The table lists band gaps for 14 crystals of space group P6_3mc, calculated with HSE06@PBE in GPAW 26.7.0. The calculations use structures relaxed with rev-vdW-DF2. The mean atomic mass column follows directly from each formula and was not calculated.

```
crystal,mean atomic mass (u),band gap (eV)
MgIn2S4,55,1.37
ZnIn2S4,60,1.24
MoSeS,69,1.23
Ga4TeSe3,80,1.09
BePbSeS,82,0.78
BiSCl,92,2.26
ZnPbSeS,96,1.17
CdPbSeS,108,1.64
BiSeCl,108,1.84
WTeS,114,0.97
PbS,120,0.44
PbBr2,122,3.31
BiTeCl,124,1.72
HgPbSeS,130,1.26
```

Of the crystals listed, PbBr2 has the largest band gap (3.31 eV) and PbS the smallest band gap (0.44 eV). The band gap varies without clear regard to the mean atomic mass.